The table below lists the Poisson's ratio and mean nearest-neighbour distance of 7 crystals that contain barium, all calculated with MACE-MPA-0 in MACE.

```
crystal             structure  Poisson's ratio  mean nearest-neighbour distance (Å)
Ba2LiBrO6               Fm-3m            0.279                                 2.09
Ba2LaTi3O8             P4/mmm            0.275                                 2.16
Ba2TiPbO6                P4mm            0.262                                 2.17
PaBaO3       cubic perovskite            0.286                                 2.43
Ba2SiGe                  Amm2            0.269                                 3.01
Ba2Ca2BiSbS              I4mm            0.224                                 3.04
Ba4TeSe3                Pm-3m            0.250                                 3.39
```

- The data suggest that the mean nearest-neighbour distance tends to decrease as the Poisson's ratio increases, even if not every crystal follows this.
- PaBaO3 and Ba2LaTi3O8 are a case where the tendency fails, since PaBaO3 has the higher Poisson's ratio (0.286 compared with 0.275) but a mean nearest-neighbour distance that is larger (2.43 Å compared with 2.16 Å).
- The Poisson's ratio ranges from 0.224 for Ba2Ca2BiSbS up to 0.286 for PaBaO3.
- If the table is split into the 4 crystals that contain oxygen and the remainder, the mean Poisson's ratio is 0.276 for the first group and 0.248 for the second.